This table gives substitution energy and change in volume per atom for 12 point defects in crystals that contain hafnium. None of these values are measured. They come from SevenNet-l3i5 calculations carried out in SevenNet.

| crystal | crystal structure | defect | substitution energy (eV) | change in volume (%) |
|---|---|---|---|---|
| HfTa3C4 | Pm-3m | B-doped, cell of 32 atoms | 0.5 | 0.6 |
| ZrHfO4 | P-4m2 | Sc-doped, cell of 24 atoms | 2.1 | -1.1 |
| Cs2BaHfS4 | P-3m1 | Sc-doped, cell of 32 atoms | -2.0 | -3.2 |
| HfTa2C3 | P-3m1 | Ti-doped, cell of 24 atoms | 0.2 | -1.5 |
| HfSiO4 | I4_1/amd | As-doped, cell of 36 atoms | 8.9 | 4.0 |
| HfGeO4 | I4_1/a | Ga-doped, cell of 24 atoms | 1.2 | 1.0 |
| Hf2TiCN2 | P-3m1 | Sn-doped, cell of 24 atoms | 5.2 | 2.7 |
| HfNb3O6 | R-3 | Y-doped, cell of 40 atoms | 0.2 | 1.5 |
| Hf3ZnN | Cmcm | O-doped, cell of 30 atoms | -0.8 | 0.1 |
| Hf3Nb2C5 | R-3m | N-doped, cell of 30 atoms | -1.5 | -0.2 |
| ZrHf3O8 | P2/m | Cl-doped, cell of 24 atoms | 3.9 | 4.4 |
| HfO2 | Pbca | N-doped, cell of 48 atoms | 4.8 | 0.3 |

Of all the crystals listed, As-doped HfSiO4 has the highest substitution energy, at 8.9 eV. The lowest value belongs to Sc-doped Cs2BaHfS4, at -2.0 eV. Crystals with a larger change in volume per atom mostly have a higher substitution energy as well, though this is a tendency and not a strict rule. The trend does not hold for Y-doped HfNb3O6 and Sc-doped ZrHfO4. The change in volume per atom is 1.5 % for Y-doped HfNb3O6 and -1.1 % for Sc-doped ZrHfO4, while the substitution energy is 0.2 eV and 2.1 eV respectively, so the substitution energy of Y-doped HfNb3O6 is lower. Likewise, Ga-doped HfGeO4 has a larger change in volume per atom than N-doped HfO2 (1.0 % and 0.3 %), but its substitution energy is lower than that of N-doped HfO2: 1.2 eV for Ga-doped HfGeO4 compared with 4.8 eV for N-doped HfO2. Each defect is neutral, and its energy is taken relative to the pure elements with which atoms are exchanged.